# Computed effective electron mass, effective hole mass and band gap across crystals of four elements

Below are 9 crystals of four elements with their effective electron mass, effective hole mass and band gap, as calculated in VASP 6.6.1 with TASK. The crystal structures had been relaxed with r2SCAN before these calculations. The mean atomic mass is not a calculated result. It follows directly from the formula.

```
crystal      structure  electron mass (mₑ)  mean atomic mass (u)  hole mass (mₑ)  band gap (eV)
SrGaBO4           Pnma                 0.5                  33.2           1.969            5.9
ScAlGa2O6           R3                 0.4                  30.7           2.058            5.5
ZrHf2GeO8         C2/m                 0.7                  54.1           2.049            3.8
Mg3Zn3Se2S4       P3m1                 0.3                  46.3           0.524            3.4
BaZrAl2O6       P4/mmm                 0.7                  37.9           1.874            2.6
ZnGa2SnN4        I-42m                 0.1                  47.4           0.346            1.6
AlCdSbS            R3m                 0.2                  73.3           0.266            1.4
AlGa3Sb3P          R3m                 0.2                  79.1           0.152            0.8
CuSiBiS            R3m                 0.2                  83.2           0.217            0.7
```

There is a rough trend that the effective hole mass is larger where the band gap is larger. SrGaBO4 and ScAlGa2O6 go the other way. Although the band gap of SrGaBO4 (5.9 eV) is larger than that of ScAlGa2O6 (5.5 eV), the effective hole mass of SrGaBO4 (1.969 mₑ) is smaller than that of ScAlGa2O6 (2.058 mₑ).

Crystals that contain oxygen (4 of them) have a mean band gap of 4.5 eV, compared with 1.6 eV for the others. SrGaBO4 comes out with the largest band gap, at 5.9 eV, while CuSiBiS has the smallest band gap, at 0.7 eV.